# Calculated effective electron mass, density, band gap and formation energy of crystals of space group C2/m that contain oxygen

Below are the effective electron mass, density, band gap and formation energy of 10 crystals of space group C2/m that contain oxygen, as calculated using r2SCAN in VASP 6.6.1.

| crystal | electron mass (mₑ) | density (g/cm³) | band gap (eV) | formation energy (eV/atom) |
|---|---|---|---|---|
| HfO2 | 2.42 | 8.1 | 5.5 | −3.85 |
| LaYSi2O7 | 0.61 | 4.4 | 5.2 | −3.52 |
| Sr2HfSnO6 | 0.40 | 7.0 | 4.9 | −3.14 |
| Ba2LaSbO6 | 0.63 | 6.5 | 4.7 | −2.93 |
| LuGaO3 | 0.35 | 8.0 | 3.8 | −2.87 |
| ZnPb2O3 | 0.70 | 7.5 | 2.1 | −1.27 |
| ScInCu2O4 | 0.53 | 5.5 | 1.5 | −1.97 |
| NbVO5 | 0.68 | 4.1 | 1.3 | −2.66 |
| Ca2LuRuO6 | 0.86 | 5.9 | 0.8 | −2.75 |
| La2TeSO2 | 0.38 | 6.0 | 0.6 | −2.79 |

- The formation energy ranges from −3.85 eV/atom for HfO2 to −1.27 eV/atom for ZnPb2O3.
- On the whole, crystals with a higher formation energy have a smaller band gap.
- This does not hold for every pair. ZnPb2O3 has the higher formation energy (−1.27 eV/atom against −2.79 eV/atom for La2TeSO2), yet its band gap is larger: 2.1 eV against 0.6 eV.

These results say nothing about whether every crystal listed can be synthesised. Some are known only from calculation.